# Longitudinal speed of sound and density of crystals that contain tin

For 10 crystals that contain tin, the longitudinal speed of sound and density given below were obtained from PET-MAD-S 1.6 calculations performed in UPET 0.3.1.

```
crystal	structure	longitudinal speed of sound (km/s)	density (g/cm³)
Li8SnO6	P6_3cm	6.6	3.03
CuAg2Sn	P-6m2	3.4	9.10
Au7Sn	Fm-3m	2.8	16.88
Hg2GeSnBi3P	P1	2.5	7.92
Sn5PbTe6	C2/m	3.2	6.56
SiGeSn6	P-4m2	3.7	5.31
TiSnO3	P2_1/m	3.7	4.87
Si3Sn	C2/m	6.0	3.61
GeSn14C	F-43m	3.5	5.74
Ba2SnAs2	Cmc2_1	3.3	5.42
```

The density ranges from 3.03 g/cm³ for Li8SnO6 to 16.88 g/cm³ for Au7Sn. In most cases, the density is lower where the longitudinal speed of sound is higher. Comparing CuAg2Sn with Sn5PbTe6 gives a counterexample. The longitudinal speed of sound of CuAg2Sn (3.4 km/s) exceeds that of Sn5PbTe6 (3.2 km/s), while the density of CuAg2Sn (9.10 g/cm³) is higher than that of Sn5PbTe6 (6.56 g/cm³).